Calculated values of the distance to the site's neighbours, density of states near the Fermi level and substitution energy are given below for 6 indium-doped crystals. They were obtained with PBEsol, using the unnamed code.

```
crystal,crystal structure,defect,mean distance to neighbours (Å),DOS within 0.4 eV of the Fermi level (states/eV per atom),substitution energy (eV)
CoSi2,fluorite,"In-doped, cell of 48 atoms",2.616,0.3,4.0
Al,I4/mmm,"In-doped, cell of 36 atoms",2.921,0.4,0.7
ZrN,rock salt,"In-doped, cell of 32 atoms",2.284,0.3,5.3
NbN,NiAs type,"In-doped, cell of 36 atoms",2.306,0.3,4.9
Ge2Sn3,Cm,"In-doped, cell of 30 atoms",3.102,0.4,0.1
Ta5Si3,I4/mcm,"In-doped, cell of 32 atoms",2.842,0.3,2.0
```

Arranged by the substitution energy, the crystals appear in precisely the reverse of the order obtained by arranging them by the distance to the site's neighbours. The substitution energy ranges from 0.1 eV for In-doped Ge2Sn3 to 5.3 eV for In-doped ZrN. Only neutral defects are considered, and the atoms added or removed are exchanged with the pure elements.